Minimum direct gaps of crystals of two elements from calculation

For 12 crystals of two elements, the minimum direct gaps given below were calculated with G0W0@PBE using ABINIT 10.8.3. A relaxation with r2SCAN preceded these calculations and fixed the structures. The mean atomic mass needs no calculation beyond the formula itself.

| crystal | structure | mean atomic mass (u) | minimum direct gap (eV) |
|---|---|---|---|
| BN | rock salt | 12 | 6.797 |
| K3Bi | Fm-3m | 82 | 0.675 |
| CuI | zinc blende | 95 | 1.779 |
| KF | rock salt | 29 | 9.886 |
| CdTe | zinc blende | 120 | 1.345 |
| Na3Sb | Fm-3m | 48 | 1.115 |
| CsBr | CsCl type | 106 | 6.502 |
| KI | rock salt | 83 | 6.007 |
| PbBr2 | rutile | 122 | 3.785 |
| Li3As | Fm-3m | 24 | 3.371 |
| CsI | CsCl type | 130 | 5.668 |
| Li3Bi | Fm-3m | 57 | 1.766 |

In this table, the minimum direct gap and the mean atomic mass show no clear relation. The minimum direct gap ranges from 0.675 eV for K3Bi to 9.886 eV for KF.